Crystals of two elements: c-axis product of resistivity and mean free path and Drude plasma energy

For 9 crystals of two elements I have computed the c-axis product of resistivity and mean free path and Drude plasma energy with PBE, using SIESTA 5.4.2. The results are collected in the table below. The crystal structures used here had previously been relaxed with PBEsol. The column of mean atomic masses stands apart from the others: its values follow from the composition alone.

| crystal | structure | c-axis product of resistivity and mean free path (×10⁻¹⁶ Ω m²) | mean atomic mass (u) | Drude plasma energy (eV) |
|---|---|---|---|---|
| InBi | P4/nmm | 34.8 | 161.9 | 4.1 |
| IrRu | R-3m | 4.3 | 146.6 | 9.9 |
| NaHg2 | P6/mmm | 10.0 | 141.4 | 6.9 |
| WC | WC type | 28.0 | 97.9 | 3.3 |
| CuRh | P3m1 | 8.7 | 83.2 | 5.8 |
| MoC | WC type | 18.2 | 54.0 | 4.3 |
| AlCu | P4/mmm | 6.5 | 45.3 | 8.1 |
| CaSi2 | R-3m | 36.4 | 32.1 | 2.4 |
| CaLi | CsCl type | 10.9 | 23.5 | 5.5 |

A higher Drude plasma energy goes, in most cases, with a smaller c-axis product of resistivity and mean free path. Consider InBi and WC. The Drude plasma energy is 4.1 eV for InBi and 3.3 eV for WC, so InBi has the higher Drude plasma energy. Its c-axis product of resistivity and mean free path, however, is larger: 34.8 ×10⁻¹⁶ Ω m², as against 28.0 ×10⁻¹⁶ Ω m².